For 10 crystals of space group R-3m, the transverse speed of sound and lattice parameter c given here were calculated with optB88-vdW, using CP2K.

```
crystal  transverse speed of sound (km/s)   c (Å)
LiAlS2                              4.373  18.084
ZrGeN2                              4.014  17.006
GeSnN2                              3.261  16.795
SiSn                                2.395  21.039
CsBiS2                              2.038  23.965
LaTlS2                              2.009  22.331
KLaTe2                              1.912  24.422
LaTlSe2                             1.812  23.171
LaTlTe2                             1.644  24.571
HgPbTe2                             1.197  22.100
```

As a rule, though with some exceptions, the crystals with the higher transverse speeds of sound have the smaller lattice parameters c. For CsBiS2 (transverse speed of sound 2.038 km/s, lattice parameter c 23.965 Å) and HgPbTe2 (transverse speed of sound 1.197 km/s, lattice parameter c 22.100 Å), the tendency fails: the higher transverse speed of sound belongs to CsBiS2, yet its lattice parameter c is larger.